### Calculated change in volume per atom and distance to the site's neighbours of point defects in crystals that contain tellurium

For 12 point defects in crystals that contain tellurium, the change in volume per atom and distance to the site's neighbours listed here come from calculations with optB88-vdW, carried out in CP2K.

| crystal | crystal structure | defect | change in volume (%) | mean distance to neighbours (Å) |
|---|---|---|---|---|
| BiSbTe2Se | Pm | 12.5% As | −3.606 | 3.0662 |
| MoTeSe | P-6m2 | 25% As, −0.75% biaxial strain in the (0001) plane | −1.315 | 2.5749 |
| LaTeCl | Pnma | 12.5% Br | −0.875 | 3.5999 |
| Ge2SnTe2Se | P3m1 | Ga-doped, cell of 24 atoms | −0.533 | 2.9314 |
| TaWTe4 | P-6m2 | 6.25% Sb | −0.356 | 2.8432 |
| TaWTeS3 | P3m1 | 16.7% Cl | −0.279 | 2.5539 |
| In4PbTe3 | I4/mcm | 8.33% Br | −0.184 | 3.5964 |
| Cd3Hg2Te3Se2 | R3m | Bi-doped, cell of 30 atoms | 0.483 | 2.8813 |
| GeSb2Te2Se2 | R3m | Cl-doped, cell of 28 atoms | 0.851 | 3.1197 |
| As2Te3 | P-1 | Bi-doped, cell of 50 atoms | 1.126 | 3.0585 |
| TaWTe2Se2 | P3m1 | Bi-doped, cell of 24 atoms | 1.951 | 2.8813 |
| ZnTe | wurtzite | Pb-doped, cell of 36 atoms | 3.071 | 3.0847 |

The distance to the site's neighbours and the change in volume per atom show no clear connection in this table.